**Density and volume per atom for crystals that contain tantalum**

The table lists density and volume per atom for 8 crystals that contain tantalum, calculated with SevenNet-l3i5 in SevenNet 0.13.0.

| crystal | structure | density (g/cm³) | volume per atom (Å³) |
|---|---|---|---|
| Ta2WMo | Heusler | 15.7 | 17.0 |
| YScTa2O8 | P2 | 6.9 | 12.6 |
| Ta8Ag2O21 | C2/m | 9.2 | 11.7 |
| BaSrTaInO6 | F-43m | 7.1 | 14.5 |
| TaWMo | Fmm2 | 15.2 | 16.7 |
| TaAgW3 | Cm | 16.6 | 16.8 |
| Ta3Al4Ni2 | C222 | 9.1 | 15.5 |
| Sr2TaSnO6 | C2/m | 6.6 | 14.4 |

The highest density belongs to TaAgW3 (16.6 g/cm³), the lowest to Sr2TaSnO6 (6.6 g/cm³). By and large, the crystals with the larger volume per atom are also those with the higher density. Compare BaSrTaInO6 with Ta8Ag2O21. With 14.5 Å³, BaSrTaInO6 has the larger volume per atom (against 11.7 Å³), yet its density of 7.1 g/cm³ is lower than the 9.2 g/cm³ of Ta8Ag2O21. The density follows from the mean atomic mass over the volume per atom, times 1.6605 to convert from u/Å³ to g/cm³. The 3 entries that contain tungsten average 15.8 g/cm³ in density, against 7.8 g/cm³ for all other entries. Some of these crystals exist only on paper, and calculations like these do not show which can be made.